Fermi velocity, volume per atom, net spin moment per atom and density computed for crystals of space group I4/mmm

The table lists the Fermi velocity, volume per atom, net spin moment per atom and density of 9 crystals of space group I4/mmm, as calculated with PBEsol in GPAW.

| crystal | mean Fermi velocity (×10⁵ m/s) | volume per atom (Å³) | net moment per atom (μB) | density (g/cm³) |
|---|---|---|---|---|
| GaFe3 | 1.9 | 11.40 | 0.4 | 8.643 |
| CuF | 1.9 | 11.60 | 0.0 | 5.910 |
| VAl2 | 2.7 | 14.58 | 0.2 | 3.983 |
| Mn3Ga | 2.8 | 12.06 | 0.4 | 8.073 |
| TiAg3 | 2.9 | 16.45 | 0.1 | 9.377 |
| NiAgRh2 | 2.9 | 13.66 | 0.3 | 11.320 |
| Co | 3.4 | 10.67 | 1.7 | 9.174 |
| CoCu2 | 3.6 | 11.11 | 0.5 | 9.265 |
| Fe2PdPt | 4.5 | 13.37 | 1.6 | 12.831 |

The largest net spin moment per atom in the table is found for Co (1.7 μB), the smallest for CuF (0.0 μB). The Fermi velocity mostly increases along with the net spin moment per atom. This does not hold for GaFe3 and TiAg3. The net spin moment per atom of GaFe3 is larger, 0.4 μB against 0.1 μB, while its Fermi velocity is lower, 1.9 ×10⁵ m/s against 2.9 ×10⁵ m/s.